# Values of density and volume per atom for a set of crystals of space group R-3m

Below are calculated density and volume per atom for 15 crystals of space group R-3m. The method throughout is SevenNet-0, and the code is SevenNet. A note on the mass column. No calculation is needed for it. It comes from the chemical formula alone.

| crystal | density (g/cm³) | mean atomic mass (u) | volume per atom (Å³) |
|---|---|---|---|
| K2Al2SO3 | 2.193 | 27 | 20.09 |
| NaAlO2 | 3.493 | 20 | 9.74 |
| BaPbCl2F2 | 4.705 | 76 | 26.67 |
| YZrS2 | 5.200 | 61 | 19.50 |
| NaBiF4 | 5.466 | 51 | 15.59 |
| TiCrC2 | 5.615 | 31 | 9.16 |
| Nb2AlC | 6.291 | 56 | 14.83 |
| Al2Fe5 | 6.601 | 48 | 11.97 |
| In | 6.895 | 115 | 27.65 |
| Al4Ni2RhRu | 6.931 | 54 | 12.86 |
| Pb2SeS | 7.635 | 131 | 28.57 |
| RbTaN2 | 8.171 | 74 | 14.96 |
| Nb7Cu6 | 8.689 | 79 | 15.16 |
| Bi | 9.662 | 209 | 35.92 |
| Hf3Ti2N5 | 10.712 | 70 | 10.87 |

Start with the extremes. Bi has the largest volume per atom in the table, at 35.92 Å³. TiCrC2 has the smallest, at 9.16 Å³. The mean atomic mass and the volume per atom tend to rise together in this table. A crystal with a higher mean atomic mass will most often have a larger volume per atom. A few may break the pattern. The trend does not hold for every pair. Compare Hf3Ti2N5 with K2Al2SO3. The mean atomic mass of Hf3Ti2N5 is 70 u, that of K2Al2SO3 is 27 u. But the volume per atom of Hf3Ti2N5 is smaller, at 10.87 Å³ against 20.09 Å³.